# Point defects in crystals that contain sulfur and their calculated change in volume per atom and distance to the site's neighbours

We take 8 point defects in crystals that contain sulfur and compare their change in volume per atom and distance to the site's neighbours, calculated with r2SCAN+rVV10 using the unnamed code.

\begin{tabular}{lrrrr}
\hline
crystal & crystal structure & defect & change in volume (\%) & mean distance to neighbours (Å) \\
\hline
SnS2 & P6\_3mc & Pd-doped, cell of 24 atoms & -2.173 & 2.42 \\
InAgS2 & I-42d & Zn-doped, cell of 32 atoms & -2.011 & 2.32 \\
CdCuAgSiS4 & I-4 & Au-doped, cell of 32 atoms & -0.746 & 2.50 \\
Bi2Te2S & R-3m & Se-doped, cell of 35 atoms & -0.726 & 2.86 \\
GeSnS3 & P2\_1/c & Se-doped, cell of 40 atoms & 0.261 & 2.38 \\
Ge8Se7S & Pm & I-doped, cell of 32 atoms & 0.608 & 2.99 \\
Cu3AsS4 & I-42m & Sn-doped, cell of 32 atoms & 1.509 & 2.41 \\
Ni3Pb2S2 & R-3m & Ga-doped, cell of 28 atoms & 2.419 & 2.36 \\
\hline
\end{tabular}

Sorting by change in volume per atom does not put the distance to the site's neighbours in any recognisable order. Looking at distance to the site's neighbours, the range runs from 2.32 Å for Zn-doped InAgS2 up to 2.99 Å for I-doped Ge8Se7S.